For 7 crystals that contain nitrogen, the table gives the longitudinal speed of sound, formation energy and shear modulus as obtained from r2SCAN+D3(BJ)-ATM calculations carried out with the unnamed plane-wave code.

| crystal | longitudinal speed of sound (km/s) | formation energy (eV/atom) | shear modulus (GPa) |
|---|---|---|---|
| TaNbN2 (P-6m2) | 7.4 | -1.33 | 229 |
| GaBPN (P3m1) | 8.8 | -0.53 | 129 |
| AlBPN (P3m1) | 10.7 | -0.89 | 127 |
| YScInN3 (Imm2) | 7.3 | -1.37 | 113 |
| InBPN (P3m1) | 6.9 | -0.26 | 80 |
| ScInN2 (P3m1) | 6.3 | -1.03 | 50 |
| In4SbN3 (P-43m) | 4.5 | 0.20 | 28 |

On the whole, the longitudinal speed of sound is higher where the shear modulus is higher. TaNbN2 and AlBPN go against this trend. TaNbN2 has the higher shear modulus of the two (229 GPa against 127 GPa), yet its longitudinal speed of sound, 7.4 km/s, is lower than that of AlBPN, 10.7 km/s. The mean shear modulus is 68 GPa for the 4 crystals that contain indium and 162 GPa for all other crystals in the table.

A calculation of this kind does not establish that a crystal can be made, and some of the crystals considered here exist only on paper.